**A table of minimum direct gaps for crystals of space group Pmm2 that contain nitrogen**

We calculated the minimum direct gaps for 15 crystals of space group Pmm2 that contain nitrogen, using rev-vdW-DF2 in Quantum ESPRESSO, and collected the results in the table that follows. Keep in mind that the mean atomic mass is fixed by the formula and isn't calculated.

```
crystal       mean atomic mass (u)  minimum direct gap (eV)
GaB3As2N2                    35.00                     1.03
Ga2B2AsN3                    34.75                     1.48
In3B5N8                      31.91                     0.33
AlB3As2N2                    29.66                     0.98
Ga2B2PN3                     29.26                     1.51
GaBN2                        27.14                     2.25
Al2B2AsN3                    24.07                     1.41
GaB3P2N2                     24.01                     0.67
GaB3PN3                      21.89                     1.61
AlGaB2N4                     21.79                     2.77
ScBN2                        20.95                     0.75
Al4B4AsN7                    20.26                     1.31
AlB3P2N2                     18.67                     1.30
SiH5CBrN2Cl2                 18.66                     1.26
B2PN                         16.65                     1.57
```

As far as this table goes, the minimum direct gap and the mean atomic mass have no clear connection.